Notes on estimated Vickers hardness, longitudinal speed of sound, Poisson's ratio and elastic constant C13 of crystals that contain antimony

I ran PET-OMat-S calculations in UPET 0.3.1 for 8 crystals that contain antimony and collected their estimated Vickers hardness, longitudinal speed of sound, Poisson's ratio and elastic constant C13 in the table below.

| crystal | structure | estimated Vickers hardness (GPa) | longitudinal speed of sound (km/s) | Poisson's ratio | C13 (GPa) |
|---|---|---|---|---|---|
| Al4Sb3As | P3m1 | 4.44 | 4.76 | 0.26 | 24.1 |
| Al3GaSb3As | R3m | 4.52 | 4.60 | 0.26 | 25.7 |
| Al6GaSb7 | I-4m2 | 4.28 | 4.51 | 0.26 | 35.7 |
| GaAlSb2 | P-4m2 | 4.46 | 4.32 | 0.24 | 34.2 |
| In6SbP5 | P3m1 | 3.97 | 4.27 | 0.28 | 29.3 |
| AlGa4Sb5 | I-4 | 4.54 | 4.14 | 0.23 | 32.6 |
| AlGa2In3Sb6 | P31m | 3.21 | 3.64 | 0.27 | 19.6 |
| In5Sb3As2 | R3m | 2.80 | 3.47 | 0.30 | 21.5 |

In5Sb3As2 has the highest Poisson's ratio in the table, 0.30, and AlGa4Sb5 has the lowest Poisson's ratio, 0.23. As a rule in this table, a higher estimated Vickers hardness goes together with a lower Poisson's ratio. One pair that does not fit is Al3GaSb3As (estimated Vickers hardness 4.52 GPa, Poisson's ratio 0.26) and GaAlSb2 (estimated Vickers hardness 4.46 GPa, Poisson's ratio 0.24). The estimated Vickers hardness of Al3GaSb3As is higher, and still its Poisson's ratio is higher. Mean Poisson's ratio: 0.28 for the 3 crystals that contain indium, 0.25 for the others.